This table gives calculated values of the band gaps for 16 crystals that contain potassium. The calculations were carried out with BLYP in VASP. The atomic positions and cell shapes were optimized in advance with another method, PBEsol. The mean atomic mass is derived from the composition given by the formula, not from any calculation.

| crystal | band gap (eV) | mean atomic mass (u) |
|---|---|---|
| KNbO3 (Amm2) | 2.15 | 36.0 |
| KYNiO3 (Imm2) | 0.34 | 39.1 |
| KNbO3 (R3m) | 2.42 | 36.0 |
| KNbO3 (cubic perovskite) | 1.59 | 36.0 |
| KNbO3 (P4mm) | 1.63 | 36.0 |
| K2AlTlBr6 (Fm-3m) | 2.55 | 78.9 |
| KYCrO3 (Imm2) | 0.00 | 38.0 |
| KMo3S3 (P6_3/m) | 0.00 | 60.4 |
| KYPdO3 (Imm2) | 0.91 | 47.1 |
| K2PtH4 (I4/mmm) | 2.71 | 39.6 |
| KYCoO3 (Imm2) | 0.00 | 39.2 |
| K5BrCl4 (R-3m) | 4.69 | 41.7 |
| KInSe2 (I-42d) | 1.41 | 78.0 |
| K2TlSbBr6 (Fm-3m) | 0.84 | 88.4 |
| K2GaTlBr6 (Fm-3m) | 1.15 | 83.2 |
| K2ScTlBr6 (Fm-3m) | 2.69 | 80.7 |

Although KYNiO3 and K2PtH4 are almost equal in mean atomic mass, at 39.1 u and 39.6 u, their band gap differs markedly: 0.34 eV against 2.71 eV. Knowing the mean atomic mass of a crystal in this table does not allow a reliable guess at its band gap.